**Table of calculated band gaps: crystals that contain scandium**

For 13 crystals that contain scandium, the band gaps were calculated with SCAN using VASP, and the results are given in the table. The geometries used here had been obtained beforehand by relaxation with PBE. The mean atomic mass listed in the table is obtained from the formula alone, not from the calculations.

```json
[
  {"crystal": "ScZnTlC2", "structure": "P-4m2", "mean atomic mass (u)": 67.75, "band gap (eV)": 0.000},
  {"crystal": "Y2ScInN4", "structure": "Pmmm", "mean atomic mass (u)": 49.20, "band gap (eV)": 1.037},
  {"crystal": "Sc2GaInCd2O8", "structure": "C2/m", "mean atomic mass (u)": 44.80, "band gap (eV)": 2.220},
  {"crystal": "ScTaAlGaSi2", "structure": "C2", "mean atomic mass (u)": 63.13, "band gap (eV)": 0.000},
  {"crystal": "ScNbSe3", "structure": "R-3", "mean atomic mass (u)": 74.96, "band gap (eV)": 0.000},
  {"crystal": "Ba2ScBiO6", "structure": "P4/mmm", "mean atomic mass (u)": 62.46, "band gap (eV)": 0.000},
  {"crystal": "YSc3Ga2N6", "structure": "Pmm2", "mean atomic mass (u)": 37.27, "band gap (eV)": 1.302},
  {"crystal": "Sc2Tl", "structure": "P6_3/mmc", "mean atomic mass (u)": 98.10, "band gap (eV)": 0.000},
  {"crystal": "ScH2F", "structure": "P4/mmm", "mean atomic mass (u)": 16.49, "band gap (eV)": 2.695},
  {"crystal": "ScCuS2", "structure": "Pmn2_1", "mean atomic mass (u)": 43.16, "band gap (eV)": 0.510},
  {"crystal": "ScZnInO4", "structure": "R3m", "mean atomic mass (u)": 41.31, "band gap (eV)": 2.100},
  {"crystal": "La2LuScO6", "structure": "P3m1", "mean atomic mass (u)": 59.37, "band gap (eV)": 3.925},
  {"crystal": "YScSi2O7", "structure": "C2", "mean atomic mass (u)": 27.46, "band gap (eV)": 5.200}
]
```

- When the table is divided into the 5 crystals that contain oxygen and the others, mean band gaps of 2.689 eV and 0.693 eV are found, respectively.
- An inverse relation between mean atomic mass and band gap is seen: the crystals with a higher mean atomic mass mostly show a smaller band gap.
- Counter to the trend, La2LuScO6 shows a band gap of 3.925 eV, which is larger than the 1.302 eV found for YSc3Ga2N6, even though La2LuScO6 has the higher mean atomic mass (59.37 u against 37.27 u).